## Change in volume per atom, density of states near the Fermi level, distance to the site's neighbours and substitution energy computed for a set of point defects in crystals that contain hafnium

For 12 point defects in crystals that contain hafnium, the change in volume per atom, density of states near the Fermi level, distance to the site's neighbours and substitution energy were calculated with PBEsol using VASP, and the results are given below.

| crystal | crystal structure | defect | change in volume (%) | DOS within 0.4 eV of the Fermi level (states/eV per atom) | mean distance to neighbours (Å) | substitution energy (eV) |
|---|---|---|---|---|---|---|
| Hf2CN | R-3m | Mo-doped, −0.5% biaxial strain in the (0001) plane, cell of 32 atoms | −0.55 | 0.26 | 2.270 | 2.6 |
| ZrHfTiN3 | Imm2 | C-doped, cell of 30 atoms | 0.52 | 0.37 | 2.204 | 1.8 |
| HfTi2N3 | P-3m1 | Sn-doped, cell of 24 atoms | 2.96 | 0.40 | 2.172 | 6.8 |
| HfN | rock salt | Ni-doped, cell of 32 atoms | −0.02 | 0.29 | 2.279 | 3.5 |
| Hf3TiN4 | Pmmm | W-doped, cell of 32 atoms | −0.93 | 0.34 | 2.218 | 3.6 |
| ZrHf3N4 | Pm-3m | C-doped, cell of 32 atoms | 0.50 | 0.29 | 2.244 | 1.4 |
| ZrHfN2 | P4/mmm | F-doped, +1% biaxial strain in the (001) plane, cell of 32 atoms | 0.73 | 0.32 | 2.461 | 0.7 |
| HfTiC2 | P4/mmm | O-doped, cell of 32 atoms | −0.04 | 0.20 | 2.291 | −4.5 |
| ZrHf2TiN4 | Pmmm | O-doped, cell of 32 atoms | 0.15 | 0.34 | 2.311 | −1.3 |
| ZrHf2CN2 | I4/mmm | Mo-doped, cell of 30 atoms | −1.44 | 0.25 | 2.258 | 2.2 |
| HfTiCN | R3m | Pb-doped, cell of 28 atoms | 2.69 | 0.32 | 2.389 | 8.3 |
| Zr2Hf2C3N | R-3m | Mo-doped, cell of 32 atoms | −0.98 | 0.24 | 2.258 | 2.9 |

The calculated density of states near the Fermi level was highest for Sn-doped HfTi2N3 (0.40 states/eV per atom) and lowest for O-doped HfTiC2 (0.20 states/eV per atom). Crystals with a higher density of states near the Fermi level mostly had a larger change in volume per atom as well. One exception was W-doped Hf3TiN4: its density of states near the Fermi level was higher than that of C-doped ZrHf3N4 (0.34 states/eV per atom against 0.29 states/eV per atom), yet its change in volume per atom was smaller (−0.93 % against 0.50 %). Another exception was found for C-doped ZrHfTiN3 and Pb-doped HfTiCN. The density of states near the Fermi level of C-doped ZrHfTiN3, 0.37 states/eV per atom, was higher than that of Pb-doped HfTiCN, 0.32 states/eV per atom, but the change in volume per atom of C-doped ZrHfTiN3, 0.52 %, was smaller than that of Pb-doped HfTiCN, 2.69 %. Averaged over the 5 crystals that contain carbon, the density of states near the Fermi level was 0.25 states/eV per atom. For the remaining crystals the mean was 0.34 states/eV per atom.

Only neutral defects were considered, with energies for atoms exchanged with the pure elements.